## Calculated maximum shift of a host atom and outward shift of the neighbours for point defects in crystals that contain sulfur

The table below lists the maximum shift of a host atom and outward shift of the neighbours of 14 point defects in crystals that contain sulfur. All values were calculated with PBE in VASP 6.6.1.

```
crystal     crystal structure                                                                              defect  max. shift of a host atom (Å)  mean outward shift of neighbours (Å)
Pb3TeSeS                 P3m1                                                  S-on-Se antisite, cell of 24 atoms                           0.06                                 -0.05
Rb4VS4                  P-43m                                                         V vacancy, cell of 35 atoms                           0.85                                  0.85
ZrHfTaS6                    –                          S vacancy (next to 1 Hf and 2 Ta), sheet, cell of 26 atoms                           0.46                                  0.40
Zn2Cd4SeS5                 Cm                                           S vacancy (site 3 of 5), cell of 23 atoms                           0.78                                 -0.22
MgZnSeS                  P3m1                                                         S vacancy, cell of 35 atoms                           0.75                                 -0.01
Zn5CdSe2S4               P3m1                                   Se-on-Zn antisite (site 5 of 5), cell of 36 atoms                           0.22                                  0.17
GeSb2Te2S2                  –                             Te-on-S antisite (3-fold site), sheet, cell of 28 atoms                           0.42                                  0.13
Cd3TeSeS                 P3m1                                    Te-on-S antisite (site 2 of 2), cell of 36 atoms                           0.29                                  0.22
Pb2TeS                   R-3m                                                  S-on-Te antisite, cell of 28 atoms                           0.24                                 -0.12
Cd2HgS3                  P3m1  S vacancy (next to 4 Cd), −1% biaxial strain in the (0001) plane, cell of 23 atoms                           0.70                                 -0.29
Sc4Se3S3                    –                             Se-on-S antisite (6-fold site), sheet, cell of 20 atoms                           0.07                                  0.05
Cd7Se2S5                  R3m                                    Se-on-S antisite (site 1 of 5), cell of 42 atoms                           0.09                                  0.09
LuS                 rock salt                                                        Lu vacancy, cell of 31 atoms                           0.02                                 -0.02
CdZnS2                   P3m1                                                        Zn vacancy, cell of 35 atoms                           0.22                                  0.06
```

The maximum shift of a host atom and the outward shift of the neighbours did not appear to be related in any clear way. The largest outward shift of the neighbours in the table was found for the V vacancy in Rb4VS4, at 0.85 Å, while the smallest outward shift of the neighbours was that of the S vacancy in Cd2HgS3, at -0.29 Å.